### Density and mean nearest-neighbour distance for a set of crystals of three elements

We calculate the density and mean nearest-neighbour distance of 8 crystals of three elements. We use HSEsol+SOC and run the calculations in the unnamed plane-wave code. The table below shows the results.

```
crystal,structure,density (g/cm³),mean nearest-neighbour distance (Å)
CuPd2Sn,Pmmm,10.95,2.72
Ta2Al3Ni,P6_3/mmc,9.69,2.56
ScHfSb,P4/nmm,8.61,2.92
ScHfSn,P4/nmm,8.33,2.98
Al2Ni3Cu,P4/mmm,7.25,2.43
Ba4CaO5,I4/m,5.83,2.54
Sr4CaO5,I4/m,4.89,2.47
LiInS2,I-42d,3.48,2.42
```

The density of CuPd2Sn is 10.95 g/cm³. This is the highest value here. The lowest value belongs to LiInS2, at 3.48 g/cm³. The density and the mean nearest-neighbour distance tend to rise together. A higher density usually goes with a larger mean nearest-neighbour distance. An exception is CuPd2Sn against ScHfSn. Its density is higher (10.95 g/cm³ against 8.33 g/cm³), yet its mean nearest-neighbour distance is smaller (2.72 Å against 2.98 Å).